Data for nickel-doped crystals: calculated change in volume per atom and distance to the site's neighbours

The following data cover 7 nickel-doped crystals. For each, the table gives the change in volume per atom and distance to the site's neighbours, calculated with GFN1-xTB in tblite.

```
crystal   crystal structure                      defect  change in volume (%)  mean distance to neighbours (Å)
CoSi                  P2_13  Ni-doped, cell of 32 atoms                 0.326                           2.5961
Rh                      fcc  Ni-doped, cell of 27 atoms                -0.493                           2.6954
Co4Si3Ge                 R3  Ni-doped, cell of 32 atoms                 0.220                           2.5988
Sn                  diamond  Ni-doped, cell of 32 atoms                -5.329                           2.2480
Co3Si              P6_3/mmc  Ni-doped, cell of 24 atoms                 0.523                           2.4667
Ru                      fcc  Ni-doped, cell of 27 atoms                -0.127                           2.7450
Ti                      hcp  Ni-doped, cell of 36 atoms                -0.823                           2.9346
```

Of the crystals listed, Ni-doped Ti has the largest distance to the site's neighbours, at 2.9346 Å, and Ni-doped Sn has the smallest distance to the site's neighbours, at 2.2480 Å. No clear connection between the change in volume per atom and the distance to the site's neighbours can be seen in these data.